### Table of minimum direct gap, volume per atom and formation energy for crystals that contain calcium

For 16 crystals that contain calcium I ran r2SCAN calculations in VASP. The table shows the resulting minimum direct gap, volume per atom and formation energy.

| crystal | minimum direct gap (eV) | volume per atom (Å³) | formation energy (eV/atom) |
|---|---|---|---|
| Ca3MgO4 (Cmmm) | 4.52 | 12.8 | -3.1027 |
| CaPbF6 (Fm-3m) | 4.41 | 20.2 | -2.9059 |
| K2CaSiO4 (I-42m) | 4.38 | 16.3 | -2.5463 |
| Ca2ZrHfO6 (Fm-3m) | 4.06 | 13.7 | -3.5211 |
| NaCaBO3 (C2/c) | 3.94 | 12.2 | -2.7597 |
| Ca3WO6 (R-3) | 3.77 | 14.0 | -3.0869 |
| Ca2ScTaO6 (Fm-3m) | 3.71 | 12.9 | -3.3929 |
| Sr2CaS3 (P-3m1) | 3.44 | 26.1 | -2.4536 |
| CaTa2Bi2O9 (I4/mmm) | 3.15 | 13.3 | -2.5858 |
| CaZn6CdS8 (P-42m) | 2.46 | 21.5 | -1.0554 |
| Ca2ZnO3 (P-6m2) | 2.24 | 14.9 | -2.5258 |
| Ca2PBr (P-6m2) | 1.77 | 31.7 | -1.6002 |
| CaCo2O4 (Cmcm) | 0.88 | 9.5 | -1.8155 |
| Ca2Ge (antifluorite) | 0.83 | 30.9 | -0.7072 |
| Ba2Ca2BiAsS (I4mm) | 0.80 | 34.5 | -1.5534 |
| SrCa2SbN (P4/mmm) | 0.55 | 24.7 | -1.2285 |

The volume per atom ranges from 9.5 Å³ for CaCo2O4 up to 34.5 Å³ for Ba2Ca2BiAsS. As a rough trend, the entries with a larger volume per atom also have a higher formation energy. It doesn't hold for every pair. For CaPbF6 I get a volume per atom of 20.2 Å³ and a formation energy of -2.9059 eV/atom, for CaCo2O4 a volume per atom of 9.5 Å³ and a formation energy of -1.8155 eV/atom, so CaPbF6 has the larger volume per atom but its formation energy is lower. Taking only the 9 crystals that contain oxygen, the average volume per atom is 13.3 Å³. The remaining crystals average 27.1 Å³.